Table of minimum direct gap and electron affinity for films with (11-20) faces that contain arsenic

Values of minimum direct gap and electron affinity for 8 films with (11-20) faces that contain arsenic. They were calculated in GPAW with SCAN. Structures were relaxed with PBEsol before these calculations.

```
crystal           crystal structure    film  minimum direct gap (eV)  electron affinity (eV)
Al2GaAs2P(11-20)               P3m1   4.0 Å                    2.355                     3.7
Ga2AsP(11-20)                   R3m   7.8 Å                    1.894                     4.1
AlGa2As2P(11-20)               P3m1   7.9 Å                    1.710                     4.1
Al2GaAsP2(11-20)               P3m1   7.8 Å                    1.704                     4.3
Al2GaAs3(11-20)                P3m1   8.0 Å                    1.652                     4.2
GaBAs2(11-20)                   R3m   7.4 Å                    1.256                     4.4
GaTlAsP(11-20)                  R3m   6.2 Å                    0.630                     4.7
BiAs(11-20)                     R3m  16.7 Å                    0.436                     4.5
```

The electron affinity mostly runs against the minimum direct gap. A larger minimum direct gap tends to mean a smaller electron affinity. An example that breaks the trend is Al2GaAsP2(11-20), whose minimum direct gap of 1.704 eV is larger than the 1.652 eV of Al2GaAs3(11-20), but whose electron affinity of 4.3 eV is larger than the 4.2 eV of Al2GaAs3(11-20). Electron affinity ranges from 3.7 eV for Al2GaAs2P(11-20) to 4.7 eV for GaTlAsP(11-20).